Minimum direct gap, electron affinity and ionisation energy of single layers

The minimum direct gap, electron affinity and ionisation energy in this table come from PBEsol calculations in GPAW 26.7.0 and cover 14 single layers. I used structures that had already been relaxed with rev-vdW-DF2.

```json
[
  {"crystal": "BN", "minimum direct gap (eV)": 4.628, "electron affinity (eV)": 1.3, "ionisation energy (eV)": 5.906},
  {"crystal": "PbBr2", "minimum direct gap (eV)": 3.059, "electron affinity (eV)": 4.0, "ionisation energy (eV)": 6.767},
  {"crystal": "SnPbO2", "minimum direct gap (eV)": 2.729, "electron affinity (eV)": 2.0, "ionisation energy (eV)": 4.495},
  {"crystal": "PbO", "minimum direct gap (eV)": 2.651, "electron affinity (eV)": 1.8, "ionisation energy (eV)": 4.470},
  {"crystal": "InI", "minimum direct gap (eV)": 2.192, "electron affinity (eV)": 2.7, "ionisation energy (eV)": 4.918},
  {"crystal": "WS2", "minimum direct gap (eV)": 1.879, "electron affinity (eV)": 3.9, "ionisation energy (eV)": 5.742},
  {"crystal": "GeS", "minimum direct gap (eV)": 1.750, "electron affinity (eV)": 3.4, "ionisation energy (eV)": 4.987},
  {"crystal": "MoS2", "minimum direct gap (eV)": 1.730, "electron affinity (eV)": 4.2, "ionisation energy (eV)": 5.976},
  {"crystal": "PbSe", "minimum direct gap (eV)": 1.171, "electron affinity (eV)": 3.3, "ionisation energy (eV)": 4.504},
  {"crystal": "WTe2", "minimum direct gap (eV)": 1.110, "electron affinity (eV)": 3.7, "ionisation energy (eV)": 4.768},
  {"crystal": "GeSnSe2", "minimum direct gap (eV)": 1.105, "electron affinity (eV)": 4.0, "ionisation energy (eV)": 4.813},
  {"crystal": "GeSe", "minimum direct gap (eV)": 1.089, "electron affinity (eV)": 3.5, "ionisation energy (eV)": 4.626},
  {"crystal": "BP", "minimum direct gap (eV)": 0.861, "electron affinity (eV)": 4.3, "ionisation energy (eV)": 5.169},
  {"crystal": "SnBiSbTe4", "minimum direct gap (eV)": 0.852, "electron affinity (eV)": 4.4, "ionisation energy (eV)": 5.021}
]
```

Minimum direct gap ranges from 0.852 eV for SnBiSbTe4 up to 4.628 eV for BN. Crystals with a larger minimum direct gap mostly have a smaller electron affinity, though not in every case. One exception is PbBr2: its minimum direct gap is larger than that of PbSe (3.059 eV against 1.171 eV), yet its electron affinity is larger (4.0 eV against 3.3 eV). I also found MoS2 and GeSe going against it. With 1.730 eV against 1.089 eV, MoS2 has a larger minimum direct gap than GeSe, while its electron affinity of 4.2 eV is larger than that of GeSe, which is 3.5 eV. The 3 crystals that contain selenium have a mean minimum direct gap of 1.122 eV. The others average 2.131 eV.